All values in the table come from PBEsol calculations in VASP, and they cover the effective hole mass, band gap, formation energy and density of 11 crystals that contain potassium.

| crystal | hole mass (mₑ) | band gap (eV) | formation energy (eV/atom) | density (g/cm³) |
|---|---|---|---|---|
| K2Na3CuSb2 (R3m) | 0.433 | 0.66 | -0.345 | 3.23 |
| K2Na2H3Cl (I4/mmm) | 1.087 | 2.50 | -0.549 | 1.55 |
| KAg3Cl4 (Pm-3m) | 0.765 | 0.93 | -0.740 | 4.73 |
| CsKSI3Br3 (R3m) | 0.833 | 0.66 | -0.895 | 4.32 |
| K6NbSbSe8 (R3) | 1.314 | 1.43 | -0.951 | 3.58 |
| K3NbSe4 (R3c) | 1.081 | 1.70 | -1.065 | 3.48 |
| KGdTe2 (R-3m) | 0.290 | 0.72 | -1.395 | 5.36 |
| K4ICl3 (Pm-3m) | 1.232 | 4.52 | -1.848 | 2.36 |
| KZr2BiO6 (Amm2) | 1.764 | 3.41 | -2.706 | 6.10 |
| KScZr2O6 (I-42m) | 1.242 | 3.09 | -3.145 | 4.73 |
| KLaZr2O6 (I-42m) | 1.293 | 3.72 | -3.293 | 5.54 |

In terms of effective hole mass, the range runs from 0.290 mₑ for KGdTe2 up to 1.764 mₑ for KZr2BiO6. Crystals with a larger effective hole mass mostly have a larger band gap as well, though not in every case. Compare K6NbSbSe8 with K4ICl3. The effective hole mass of K6NbSbSe8 is larger (1.314 mₑ against 1.232 mₑ), and still its band gap of 1.43 eV is smaller than that of K4ICl3, which is 4.52 eV.